Here we compare density, formation energy and volume per atom for 7 crystals of space group P3m1. The values come from calculations with LDA, run in CP2K. Mean atomic mass needs no calculation. The formula alone gives it.

```
crystal        density (g/cm³)  formation energy (eV/atom)  mean atomic mass (u)  volume per atom (Å³)
Si11Sn                     2.9                        0.06                    36                20.517
Si5Ge                      3.0                        0.01                    36                19.897
Si6GeC5                    3.5                       -0.04                    25                11.813
Ge2Sn2TeSe3S4              5.5                       -0.25                    73                21.926
GaInAsP                    5.1                       -0.27                    73                23.544
AlGa2B3N6                  4.0                       -0.54                    24                 9.725
YAlBN3                     4.3                       -1.05                    28                10.813
```

- There is a tendency here. Crystals with a higher density mostly show a lower formation energy.
- Ge2Sn2TeSe3S4 goes against this. Its density is higher than that of AlGa2B3N6, 5.5 g/cm³ against 4.0 g/cm³. Yet its formation energy is higher: -0.25 eV/atom against -0.54 eV/atom.
- A mean formation energy of 0.01 eV/atom holds for the 3 crystals that contain silicon. The remaining crystals average -0.53 eV/atom.
- At the top of the range is Si11Sn, with the highest formation energy: 0.06 eV/atom. At the bottom is YAlBN3, with -1.05 eV/atom.